### Defect formation energy and gap between filled and empty levels of point defects in crystals that contain mercury

This page collects calculated defect formation energy and gap between filled and empty levels for 13 point defects in crystals that contain mercury. The calculations used r2SCAN in GPAW.

```
crystal      crystal structure                                                      defect  defect formation energy (eV)  gap between filled and empty levels (eV)
ZnHgS2                    P3m1                         Hg-on-Zn antisite, cell of 36 atoms                          1.39                                      0.80
Cd2HgTe2Se                P3m1                                Se vacancy, cell of 23 atoms                          2.92                                      0.77
Cd2HgS3                   P3m1           Hg-on-Cd antisite (site 2 of 2), cell of 24 atoms                          1.13                                      0.69
Cd3HgSeS3                 P3m1                           Se interstitial, cell of 33 atoms                          1.47                                      0.57
MgHgTe2                    R3m                           Hg interstitial, cell of 29 atoms                          1.30                                      0.55
Zn2Hg2SeS3                P3m1  Zn-on-Hg antisite (next to 1 S and 3 Se), cell of 32 atoms                         −1.48                                      0.38
ZnHgSe2                    R3m                         Hg-on-Zn antisite, cell of 28 atoms                          1.02                                      0.21
ZnHg2Te3                    Cm                  Zn vacancy (site 2 of 2), cell of 23 atoms                          2.18                                      0.00
Zn2HgSeS2                 P3m1                  Zn vacancy (site 1 of 4), cell of 35 atoms                          3.51                                      0.00
KHgAs                 P6_3/mmc                            H interstitial, cell of 25 atoms                          0.80                                      0.00
CdHgSeS                   P3m1                           Li interstitial, cell of 37 atoms                         −0.85                                      0.00
Cd4Hg2Se3S3                 Cm                  Cd vacancy (site 4 of 4), cell of 23 atoms                          3.92                                      0.00
HgPb3Te3Se                Amm2        Te vacancy (next to 2 Hg and 4 Pb), cell of 31 atoms                          1.77                                      0.00
```

In these crystals, gap between filled and empty levels and defect formation energy do not appear to be related in any clear way. The defects are neutral. Their energies are for atoms exchanged with the pure elements.